# Distance to the site's neighbours and change in volume per atom in a set of point defects in crystals that contain tin

This brief collects calculated values of distance to the site's neighbours and change in volume per atom for 13 point defects in crystals that contain tin. All calculations were done with r2SCAN in VASP 6.6.1.

```
crystal	crystal structure	defect	mean distance to neighbours (Å)	change in volume (%)
SiGe2SnO8	C2/m	12.5% Cl	2.48	19.9
Si4Ge3Sn	P3m1	25% Al	2.47	3.4
Si6SnC7	R3m	14.3% B	2.13	1.5
SiGe2Sn	Pmm2	16.7% As	2.50	1.5
Si2GeSn	P3m1	5.56% In	2.67	1.2
LiMgPdSn	F-43m	12.5% In	2.80	0.8
Si5SnN8	Pm	12.5% O	1.68	0.7
Hf2SnC	P6_3/mmc	12.5% Pb	3.21	0.5
GeSn	zinc blende	6.25% In	2.63	-0.1
Si5Ge6Sn	Pm	P-doped, cell of 24 atoms	2.38	-0.9
Ge3Sn	R3m	16.7% P	2.45	-1.0
Si3Sn	R3m	25% As	2.48	-2.9
MgSnO3	R-3	25% Al	1.94	-3.8
```

The distance to the site's neighbours ranges from 1.68 Å for Si5SnN8 with 12.5% O to 3.21 Å for Hf2SnC with 12.5% Pb. Knowing the distance to the site's neighbours of a crystal here says little about its change in volume per atom. Compare SiGe2SnO8 with 12.5% Cl (distance to the site's neighbours 2.48 Å, change in volume per atom 19.9 %) with Ge3Sn with 16.7% P (distance to the site's neighbours 2.45 Å, change in volume per atom -1.0 %): the first property is nearly equal, the second is not.